## Calculated formation energy and mean nearest-neighbour distance for crystals of space group P-3m1 that contain carbon

For 10 crystals of space group P-3m1 that contain carbon, we calculated the formation energy and mean nearest-neighbour distance with PET-OMat-S, using UPET 0.3.1, and collect the results here.

```
crystal      formation energy (eV/atom)  mean nearest-neighbour distance (Å)
Ta2Nb4C3                         −0.551                                 2.20
Hf3V3Al6C10                      −0.399                                 2.08
HfTa2C3                          −0.799                                 2.26
SiC2                              0.345                                 1.63
TiTa2C3                          −0.760                                 2.21
Ti3Nb3Al2C4                      −0.701                                 2.27
Zr2HfC3                          −0.946                                 2.34
Ti4Sn2CN                         −0.943                                 2.33
ZrTa2C3                          −0.773                                 2.26
TiMoC2                           −0.233                                 2.21
```

In this set, the formation energy is highest for SiC2 (0.345 eV/atom) and lowest for Zr2HfC3 (−0.946 eV/atom). Broadly, a larger mean nearest-neighbour distance goes with a lower formation energy in this set. Despite a mean nearest-neighbour distance of 2.27 Å, larger than the 2.26 Å of HfTa2C3, Ti3Nb3Al2C4 has a formation energy of −0.701 eV/atom, which is higher than the −0.799 eV/atom of HfTa2C3. In the series TiTa2C3 −0.760 eV/atom, ZrTa2C3 −0.773 eV/atom, HfTa2C3 −0.799 eV/atom, each step down the group brings a drop in formation energy.